The following entries cover 9 crystals of space group Cm. Their longitudinal speed of sound, Debye temperature and formation energy are calculated values, obtained with SevenNet-0+D3(BJ) in SevenNet.

| crystal | longitudinal speed of sound (km/s) | elastic Debye temperature (K) | formation energy (eV/atom) |
|---|---|---|---|
| Sb4Te5Se | 3.044 | 147 | −0.17 |
| Si4SN4O | 8.672 | 725 | −1.39 |
| Zn5HgSe2S4 | 4.301 | 249 | −0.68 |
| Li3PSeS3 | 3.866 | 196 | −0.96 |
| MgZrTa2O8 | 4.596 | 315 | −2.92 |
| AlGaSe3 | 4.050 | 232 | −0.65 |
| Lu2AlGaO6 | 5.569 | 409 | −3.02 |
| Mg2ZrTi3O10 | 7.831 | 574 | −3.09 |
| YSc4AlN6 | 8.790 | 721 | −1.88 |

No crystal in the table exceeds the formation energy of Sb4Te5Se, which is −0.17 eV/atom, and none falls below that of Mg2ZrTi3O10, which is −3.09 eV/atom. As a rule, though not without exceptions, the crystals whose longitudinal speed of sound is higher have the lower formation energy. One exception is Si4SN4O: its longitudinal speed of sound of 8.672 km/s is higher than the 4.596 km/s of MgZrTa2O8, but its formation energy, −1.39 eV/atom, is higher than that of MgZrTa2O8, −2.92 eV/atom.